Mean nearest-neighbour distance and Fermi velocity for a set of crystals of two elements

The following table gives calculated values for 10 crystals of two elements: the mean nearest-neighbour distance and Fermi velocity, obtained with SOGGA in VASP. Unlike the other columns, the mean atomic mass comes from the formula alone and was not calculated.

```json
[
  {"crystal": "PtS (zinc blende)", "mean atomic mass (u)": 113.57, "mean nearest-neighbour distance (Å)": 2.30, "mean Fermi velocity (×10⁵ m/s)": 6.17},
  {"crystal": "TiSi (Cmcm)", "mean atomic mass (u)": 37.98, "mean nearest-neighbour distance (Å)": 2.45, "mean Fermi velocity (×10⁵ m/s)": 3.44},
  {"crystal": "NiSe (NiAs type)", "mean atomic mass (u)": 68.83, "mean nearest-neighbour distance (Å)": 2.45, "mean Fermi velocity (×10⁵ m/s)": 4.33},
  {"crystal": "PtS (rock salt)", "mean atomic mass (u)": 113.57, "mean nearest-neighbour distance (Å)": 2.47, "mean Fermi velocity (×10⁵ m/s)": 10.90},
  {"crystal": "NbSi (Cmcm)", "mean atomic mass (u)": 60.50, "mean nearest-neighbour distance (Å)": 2.49, "mean Fermi velocity (×10⁵ m/s)": 5.12},
  {"crystal": "HfSi (Cmcm)", "mean atomic mass (u)": 103.29, "mean nearest-neighbour distance (Å)": 2.54, "mean Fermi velocity (×10⁵ m/s)": 5.39},
  {"crystal": "TiCu (P4/nmm)", "mean atomic mass (u)": 55.71, "mean nearest-neighbour distance (Å)": 2.56, "mean Fermi velocity (×10⁵ m/s)": 3.93},
  {"crystal": "ZrSi (Cmcm)", "mean atomic mass (u)": 59.65, "mean nearest-neighbour distance (Å)": 2.57, "mean Fermi velocity (×10⁵ m/s)": 5.03},
  {"crystal": "ZnTe (rock salt)", "mean atomic mass (u)": 96.49, "mean nearest-neighbour distance (Å)": 2.81, "mean Fermi velocity (×10⁵ m/s)": 7.00},
  {"crystal": "PtPb2 (fluorite)", "mean atomic mass (u)": 203.16, "mean nearest-neighbour distance (Å)": 2.89, "mean Fermi velocity (×10⁵ m/s)": 8.78}
]
```

On the whole, the mean atomic mass and the Fermi velocity rise together: where the mean atomic mass is higher, the Fermi velocity is mostly higher too. The trend does not hold for PtS (zinc blende) and ZnTe. Although PtS (zinc blende) has the higher mean atomic mass, 113.57 u compared with 96.49 u, its Fermi velocity of 6.17 ×10⁵ m/s is lower than that of ZnTe, 7.00 ×10⁵ m/s. If we take only the 3 crystals that contain platinum, the mean Fermi velocity is 8.62 ×10⁵ m/s. The crystals outside this group give a mean of 4.89 ×10⁵ m/s. Of the crystals in the table, PtS (rock salt) has the highest Fermi velocity (10.90 ×10⁵ m/s) and TiSi has the lowest Fermi velocity (3.44 ×10⁵ m/s).